## Point defects in crystals that contain indium and their maximum shift of a host atom, outward shift of the neighbours and gap between filled and empty levels

The table lists the maximum shift of a host atom, outward shift of the neighbours and gap between filled and empty levels of 9 point defects in crystals that contain indium, calculated with PBE in VASP 6.6.1.

| crystal | crystal structure | defect | max. shift of a host atom (Å) | mean outward shift of neighbours (Å) | gap between filled and empty levels (eV) |
|---|---|---|---|---|---|
| Al2GaInN4 | P222_1 | Ga-on-Al antisite (site 2 of 2), cell of 32 atoms | 0.06 | 0.05 | 1.7 |
| Sc2InN3 | I4/mmm | N vacancy (next to 1 In and 5 Sc), cell of 29 atoms | 0.32 | 0.06 | 0.0 |
| Sc2Al3In3N8 | Cm | In-on-Al antisite (site 3 of 3), cell of 32 atoms | 0.22 | 0.20 | 1.5 |
| InPS4 | I-4 | In vacancy, cell of 29 atoms | 1.08 | 0.36 | 0.3 |
| InN | zinc blende | In vacancy, cell of 31 atoms | 0.26 | 0.26 | 0.0 |
| AlGaIn2N4 | Cm | Al-on-In antisite (site 1 of 2), cell of 32 atoms | 0.21 | -0.19 | 0.8 |
| ScInO3 | R32 | O vacancy (site 1 of 2), cell of 39 atoms | 0.31 | -0.08 | 2.2 |
| Sc4AlIn2N7 | R3m | N vacancy (site 4 of 7), cell of 41 atoms | 0.10 | 0.10 | 0.0 |
| AlGaIn2Sb4 | P-4m2 | Ga-on-Sb antisite (next to 2 Ga and 2 In), cell of 32 atoms | 0.20 | -0.14 | 0.0 |

The data give no clear sign that the outward shift of the neighbours depends on the gap between filled and empty levels.